The values in the table were not taken from experiment but calculated with PBE in Quantum ESPRESSO: they gave the band gaps of 13 crystals of two elements. All crystal structures had been relaxed beforehand with PBE+D3(BJ). We obtained the mean atomic mass from the formula of each crystal, not from the calculations.

| crystal | band gap (eV) | mean atomic mass (u) |
|---|---|---|
| AuSe (rock salt) | 0.0 | 137.97 |
| Bi2Se3 (R-3m) | 0.2 | 130.97 |
| Sb2Te3 (R-3m) | 0.0 | 125.26 |
| PtSe2 (CdI2 type) | 0.0 | 117.67 |
| WSe2 (P6_3/mmc) | 0.9 | 113.93 |
| BiBr3 (P2_1/c) | 2.7 | 112.17 |
| TiTe2 (CdI2 type) | 0.0 | 101.02 |
| InSe (P6_3/mmc) | 0.4 | 96.90 |
| InSe (C2/m) | 0.5 | 96.90 |
| MoS2 (R3m) | 0.8 | 53.36 |
| MgCl2 (R-3m) | 5.6 | 31.74 |
| MgCl2 (CdI2 type) | 5.6 | 31.74 |
| SiS2 (Ibam) | 2.6 | 30.74 |

As a rule, though not without exceptions, the crystals with the higher mean atomic mass were those with the smaller band gap. This did not hold for WSe2 and InSe (P6_3/mmc). Although the mean atomic mass was higher for WSe2 (113.93 u) than for InSe (P6_3/mmc) (96.90 u), the band gap of WSe2 (0.9 eV) was larger than that of InSe (P6_3/mmc) (0.4 eV). The 6 crystals that contain selenium had a mean band gap of 0.3 eV, against 2.5 eV for the rest.